Computed density of states near the Fermi level, formation energy and mean nearest-neighbour distance across crystals of four elements

The table below lists density of states near the Fermi level, formation energy and mean nearest-neighbour distance for 12 crystals of four elements, all calculated with PBEsol in VASP.

```
crystal            DOS within 0.2 eV of the Fermi level (states/eV per atom)  formation energy (eV/atom)  mean nearest-neighbour distance (Å)
AlGa3As3N (Pmm2)                                                        0.04                     −0.2998                                2.274
Ga4InAs2N3 (R3m)                                                        0.11                     −0.1245                                2.060
Ta3Al2Si2C3 (R3m)                                                       0.23                     −0.3442                                2.234
TiW2Si5Ge (I4mm)                                                        0.24                     −0.4410                                2.620
ZrHfCN (P2_1/m)                                                         0.25                     −1.5306                                2.278
Cu3Ag3GeSn (Pmm2)                                                       0.26                      0.0559                                2.672
CaNb2PbO6 (P4mm)                                                        0.31                     −2.4891                                2.126
Al4NiAg2Ir (Pmm2)                                                       0.32                     −0.4160                                2.572
Sr2FeCuO6 (Fm-3m)                                                       0.44                     −1.7924                                2.037
Fe2CoPdB4 (Pm)                                                          0.49                     −0.3198                                1.953
Lu4Ag2AuPt (R-3m)                                                       0.53                     −0.7476                                2.954
ZrHf2AsC (R3m)                                                          0.57                     −0.6822                                2.444
```

There's no obvious connection between mean nearest-neighbour distance and density of states near the Fermi level in these numbers. The largest mean nearest-neighbour distance in the table belongs to Lu4Ag2AuPt at 2.954 Å, and the smallest to Fe2CoPdB4 at 1.953 Å.